# Table of band gap, effective hole mass and effective electron mass for crystals of three elements

The following data cover 6 crystals of three elements. For each, the table gives the band gap, effective hole mass and effective electron mass, calculated with r2SCAN in the unnamed code. Before these calculations, the structures had been relaxed with another method, PBEsol.

<table>
<tr><th>crystal</th><th>structure</th><th>band gap (eV)</th><th>hole mass (mₑ)</th><th>electron mass (mₑ)</th></tr>
<tr><td>In6AsP5</td><td>P3m1</td><td>0.804</td><td>0.176</td><td>0.1</td></tr>
<tr><td>AlGa4As5</td><td>R3m</td><td>1.153</td><td>0.146</td><td>0.1</td></tr>
<tr><td>MgZn4O5</td><td>I-4</td><td>1.676</td><td>0.710</td><td>0.2</td></tr>
<tr><td>ThZnSe3</td><td>Cmcm</td><td>1.210</td><td>0.320</td><td>0.3</td></tr>
<tr><td>Al2AsP</td><td>R3m</td><td>1.720</td><td>0.308</td><td>0.3</td></tr>
<tr><td>LuGaO3</td><td>C2/m</td><td>3.440</td><td>1.288</td><td>0.4</td></tr>
</table>

Of the crystals listed, LuGaO3 has the largest band gap, at 3.440 eV, and In6AsP5 has the smallest band gap, at 0.804 eV. The band gap and the effective electron mass tend to go together here. Where the band gap is larger, the effective electron mass is mostly larger as well.

One exception is MgZn4O5. Its band gap is larger than that of ThZnSe3 (1.676 eV against 1.210 eV), yet its effective electron mass is smaller (0.2 mₑ against 0.3 mₑ). The 3 crystals that contain arsenic have a mean band gap of 1.226 eV. For the others the mean is 2.109 eV.